UPET was used with PET-OMAD-S to calculate density and mean nearest-neighbour distance. The calculations cover 11 crystals that contain beryllium. The table below gives the results.

| crystal | density (g/cm³) | mean nearest-neighbour distance (Å) |
|---|---|---|
| Mg3Be (P6_3/mmc) | 1.859 | 2.862 |
| TiBe12 (I4/mmm) | 2.346 | 2.154 |
| RbBe2BO3F2 (R32) | 2.920 | 1.610 |
| LiBe2Ge2 (P4/nmm) | 3.982 | 2.382 |
| Zn2Be2Te2SeS (P3m1) | 4.940 | 2.362 |
| Zn3BeTe4 (P-43m) | 5.614 | 2.523 |
| BePbSeS (P3m1) | 5.695 | 2.324 |
| Be2Pb2AsP3 (R3m) | 5.879 | 2.329 |
| BeCd2HgTe4 (Pm) | 6.366 | 2.625 |
| BeAu (P2_13) | 13.555 | 2.481 |
| Ta2Be (I4/mcm) | 14.203 | 2.508 |

For Mg3Be, the mean nearest-neighbour distance is 2.862 Å. No other crystal in the table reaches this value. At the other end, RbBe2BO3F2 has the smallest mean nearest-neighbour distance, 1.610 Å. No clear tendency links the mean nearest-neighbour distance to the density in these data.